Calculated density of states near the Fermi level, work function and surface energy of films with (001) faces that contain carbon

The table below lists the density of states near the Fermi level, work function and surface energy of 16 films with (001) faces that contain carbon. All values were calculated with PBE in Quantum ESPRESSO 7.5.

| crystal | crystal structure | film | DOS within 0.2 eV of the Fermi level (states/eV per atom) | work function (eV) | surface energy (J/m²) |
|---|---|---|---|---|---|
| Ti3CN2(001) | Immm | 13.6 Å | 0.401 | 3.0 | 2.58 |
| ZrHf2CN2(001) | I4/mmm | 20.8 Å | 0.244 | 2.5 | 1.26 |
| Zr2TiC3(001) | Immm | 9.7 Å | 0.240 | 3.0 | 3.11 |
| TiC(001) | rock salt | 10.8 Å | 0.153 | 4.6 | 1.64 |
| Hf2TaC3(001) | I4/mmm | 6.9 Å | 0.248 | 3.3 | 1.69 |
| Zr3CN2(001) | Immm | 9.9 Å | 0.435 | 2.6 | 2.36 |
| NbC(001) | rock salt | 11.2 Å | 0.370 | 3.7 | 1.42 |
| Ti6CN5(001) | Cmmm | 12.8 Å | 0.380 | 3.0 | 1.14 |
| Ti2C(001) | Fd-3m | 4.3 Å | 0.622 | 3.8 | 1.87 |
| TaC(001) | rock salt | 6.7 Å | 0.325 | 3.5 | 1.55 |
| VC(001) | rock salt | 12.5 Å | 0.550 | 4.2 | 1.19 |
| Ta2NbC3(001) | I4/mmm | 20.2 Å | 0.312 | 3.8 | 1.42 |
| TaNb2C3(001) | Immm | 14.3 Å | 0.409 | 3.8 | 2.99 |
| WMoC(001) | P2_1/c | 9.1 Å | 0.637 | 4.3 | 3.08 |
| HfTi2CN2(001) | Immm | 13.9 Å | 0.405 | 3.2 | 2.59 |
| ZrC(001) | rock salt | 11.8 Å | 0.166 | 4.1 | 1.60 |

If we compare surface energy and density of states near the Fermi level, no consistent pattern emerges in this set.